The table lists the change in volume per atom and substitution energy of 6 platinum-doped crystals. All values were calculated with r2SCAN+D3(BJ) in the unnamed code.

```
crystal	crystal structure	defect	change in volume (%)	substitution energy (eV)
ZnSnP2	I-42d	Pt-doped, cell of 40 atoms	-1.60	1.29
ZrO2	P4_2/nmc	Pt-doped, cell of 48 atoms	1.03	10.68
CuSbS2	Pnma	Pt-doped, cell of 32 atoms	1.64	1.12
SnS2	CdI2 type	Pt-doped, cell of 27 atoms	-1.38	0.02
InAs	zinc blende	Pt-doped, cell of 32 atoms	-1.35	1.93
Cu2ZnSnSe4	I-4	Pt-doped, cell of 40 atoms	-1.53	1.84
```

Pt-doped CuSbS2 has the largest change in volume per atom, with 1.64 %. Pt-doped ZnSnP2 has the smallest, with -1.60 %. Sort the crystals by substitution energy. The change in volume per atom then follows no clear trend. 3 crystals in the table contain tin. Their mean change in volume per atom is -1.50 %. The mean for the others is 0.44 %.

Defects are treated as neutral. The reference for exchanged atoms is the pure elements.